Crystals that contain selenium, density and volume per atom

Computed with PBEsol (VASP): density and volume per atom for 17 crystals that contain selenium. Only the mean atomic mass is not a calculated value. It follows from the formula.

| crystal | structure | density (g/cm³) | mean atomic mass (u) | volume per atom (Å³) |
|---|---|---|---|---|
| BiAs3Te4Se2 | Imm2 | 7.0 | 110 | 26.1 |
| Pd3Bi2Se2 | R-3m | 10.2 | 128 | 20.9 |
| Hg3SeS2 | P31m | 7.7 | 124 | 26.7 |
| Cd5PbSe3S3 | Cm | 5.5 | 92 | 27.7 |
| Cd5TeSe2S2 | R-3m | 6.8 | 91 | 22.2 |
| Mg2Hg6Te6SeS | R3m | 6.9 | 133 | 32.1 |
| AlInSe2 | I4/mcm | 5.2 | 75 | 23.8 |
| Zn2SeS | I-42d | 4.8 | 60 | 20.8 |
| LaAgSeO | I4_1md | 7.3 | 85 | 19.5 |
| Li2TiPbSe4 | Pmm2 | 5.6 | 73 | 21.8 |
| Mg2Pb2Te3Se | Fmm2 | 5.1 | 116 | 37.4 |
| Sn3TeSeS2 | P-1 | 5.5 | 90 | 27.2 |
| LiSbSe2 | Cm | 5.2 | 72 | 23.1 |
| SnPb5Se3S3 | C2/m | 7.7 | 124 | 26.7 |
| SiSe2 | Cc | 3.8 | 62 | 26.9 |
| Cd3TeSe2 | P3m1 | 5.7 | 104 | 30.2 |
| BaCu2Se2 | I4/mmm | 6.8 | 84 | 20.6 |

Where the mean atomic mass is higher, the density is mostly higher as well. Mg2Pb2Te3Se and BaCu2Se2 go against this: Mg2Pb2Te3Se has the higher mean atomic mass (116 u vs 84 u), yet its density is lower (5.1 g/cm³ vs 6.8 g/cm³). Density is mean atomic mass over volume per atom. The volume per atom is 37.4 Å³ for Mg2Pb2Te3Se and 20.6 Å³ for BaCu2Se2, and that difference is large enough to make Mg2Pb2Te3Se less dense despite its heavier atoms. Cd3TeSe2 is likewise an exception. Compared with LaAgSeO, it has the higher mean atomic mass (104 u against 85 u), while its density (5.7 g/cm³) is lower than that of LaAgSeO (7.3 g/cm³). Cd3TeSe2 has heavier atoms than LaAgSeO but is still less dense. Its atoms take up more room, 30.2 Å³ against 19.5 Å³, and with density being mean atomic mass over volume per atom, that settles it. Pd3Bi2Se2 tops the table in density with 10.2 g/cm³, while SiSe2 sits at the bottom with 3.8 g/cm³.